This table gives densities of states near the Fermi level for 13 crystals of two elements. They were computed in VASP 6.6.1 at the MS2 level. Before these calculations, all structures had been relaxed with PBE. Mean atomic masses come from the formulas, not from the calculations.

\begin{tabular}{lrr}
\hline
crystal & DOS within 0.2 eV of the Fermi level (states/eV per atom) & mean atomic mass (u) \\
\hline
Ru2B3 (P6\_3/mmc) & 0.188 & 47 \\
TiSi (Pnma) & 0.279 & 38 \\
TiSi2 (Fddd) & 0.356 & 35 \\
YSi (Cmcm) & 0.498 & 58 \\
WMo (Cmmm) & 0.513 & 140 \\
GaHg (P2\_13) & 0.439 & 135 \\
Ta2Ag (I4/mcm) & 0.773 & 157 \\
NaIn (CsCl type) & 0.510 & 69 \\
TaRu (P4/mmm) & 0.993 & 141 \\
PtSi (P2\_13) & 0.222 & 112 \\
RuW (P4/mmm) & 0.976 & 142 \\
NbRu (P4/mmm) & 1.170 & 97 \\
Si2C (C2/m) & 0.176 & 23 \\
\hline
\end{tabular}

NbRu has the highest density of states near the Fermi level, 1.170 states/eV per atom, while Si2C has the lowest, 0.176 states/eV per atom. Where the density of states near the Fermi level is higher, the mean atomic mass is mostly higher too. Compare YSi and PtSi: the density of states near the Fermi level is 0.498 states/eV per atom for YSi and 0.222 states/eV per atom for PtSi, while the mean atomic mass is 58 u and 112 u. So the crystal with the higher density of states near the Fermi level here has the lower mean atomic mass. NbRu compared with WMo gives a second exception. Its density of states near the Fermi level is higher (1.170 states/eV per atom against 0.513 states/eV per atom), and its mean atomic mass is nevertheless lower (97 u against 140 u). WMo and NaIn show that a similar density of states near the Fermi level need not mean a similar mean atomic mass. The densities of states near the Fermi level are 0.513 states/eV per atom and 0.510 states/eV per atom, the mean atomic masses 140 u and 69 u.